**Values of minimum direct gap, density and effective hole mass in crystals of space group R3m**

For 7 crystals of space group R3m, the table reports the minimum direct gap, density and effective hole mass as calculated with AM05 in SIESTA 5.4.2.

| crystal | minimum direct gap (eV) | density (g/cm³) | hole mass (mₑ) |
|---|---|---|---|
| ZnCd3Te3Se | 0.532 | 5.8 | 0.177 |
| AlGa4As2P3 | 1.245 | 4.2 | 0.164 |
| Mg3ZnTe3Se | 1.945 | 4.1 | 0.381 |
| Al2GaInP4 | 1.317 | 3.4 | 0.297 |
| CdPbSeS | 0.929 | 7.4 | 0.453 |
| Sr2SeSO2 | 0.544 | 4.0 | 0.927 |
| MgHgS2 | 0.927 | 4.9 | 0.298 |

The effective hole mass and the minimum direct gap show no clear relation in this table. The 3 crystals that contain sulfur have a mean effective hole mass of 0.559 mₑ, the others a mean of 0.255 mₑ. Sr2SeSO2 shows the largest effective hole mass in the table, at 0.927 mₑ, while AlGa4As2P3 shows the smallest effective hole mass, at 0.164 mₑ.